**Crystals of space group I4/mmm: basal-plane Drude plasma energy, minimum optical phonon frequency, basal-plane product of resistivity and mean free path and maximum zone-centre phonon frequency without LO shift**

This table covers 7 crystals of space group I4/mmm. Listed are basal-plane Drude plasma energy, minimum optical phonon frequency, basal-plane product of resistivity and mean free path and maximum zone-centre phonon frequency without LO shift, calculated at the r2SCAN level with the unnamed code.

| crystal | basal-plane Drude plasma energy (eV) | min. optical phonon at Γ (cm⁻¹) | basal-plane product of resistivity and mean free path (×10⁻¹⁶ Ω m²) | max. phonon at Γ, no LO shift (cm⁻¹) |
|---|---|---|---|---|
| InCuAg2 | 8.727 | 81.12 | 8.7 | 163.78 |
| Ta2Mo3 | 7.388 | 89.61 | 7.3 | 266.52 |
| CuPt2 | 7.315 | 93.53 | 5.3 | 227.64 |
| YIr2Si2 | 3.816 | 108.80 | 21.3 | 484.60 |
| Ta2AgRu | 5.880 | 119.29 | 8.4 | 209.38 |
| Zr3In | 4.258 | 123.77 | 11.0 | 202.36 |
| Nb2CuRu | 5.816 | 150.86 | 8.1 | 246.60 |

The table shows a tendency for basal-plane Drude plasma energy to be lower where minimum optical phonon frequency is higher. An exception: Nb2CuRu has a minimum optical phonon frequency of 150.86 cm⁻¹ against 108.80 cm⁻¹ for YIr2Si2, so the higher value, but a basal-plane Drude plasma energy of 5.816 eV against 3.816 eV, which is higher.